Calculations with PBE in VASP 6.6.1 provided the volume per atom and density of the 8 crystals of space group C2 that contain tellurium listed here. The mean atomic mass is derived from the composition and does not depend on the calculations.

```json
[
  {"crystal": "Pd2Bi2Te", "volume per atom (Å³)": 25.8, "mean atomic mass (u)": 152, "density (g/cm³)": 9.781},
  {"crystal": "CdHg2Te3", "volume per atom (Å³)": 34.0, "mean atomic mass (u)": 149, "density (g/cm³)": 7.294},
  {"crystal": "BeTe3", "volume per atom (Å³)": 29.7, "mean atomic mass (u)": 98, "density (g/cm³)": 5.478},
  {"crystal": "Be3Te4", "volume per atom (Å³)": 24.8, "mean atomic mass (u)": 77, "density (g/cm³)": 5.149},
  {"crystal": "ZnBe3Te4", "volume per atom (Å³)": 24.4, "mean atomic mass (u)": 75, "density (g/cm³)": 5.126},
  {"crystal": "MgCd3Te4", "volume per atom (Å³)": 35.9, "mean atomic mass (u)": 109, "density (g/cm³)": 5.048},
  {"crystal": "MgZn3Te4", "volume per atom (Å³)": 30.8, "mean atomic mass (u)": 91, "density (g/cm³)": 4.929},
  {"crystal": "Mg7Te", "volume per atom (Å³)": 23.5, "mean atomic mass (u)": 37, "density (g/cm³)": 2.626}
]
```

Crystals with a higher mean atomic mass mostly have a larger volume per atom as well. The tendency fails for Pd2Bi2Te and MgCd3Te4. Although Pd2Bi2Te has the higher mean atomic mass, 152 u against 109 u, its volume per atom of 25.8 Å³ is smaller than the 35.9 Å³ of MgCd3Te4.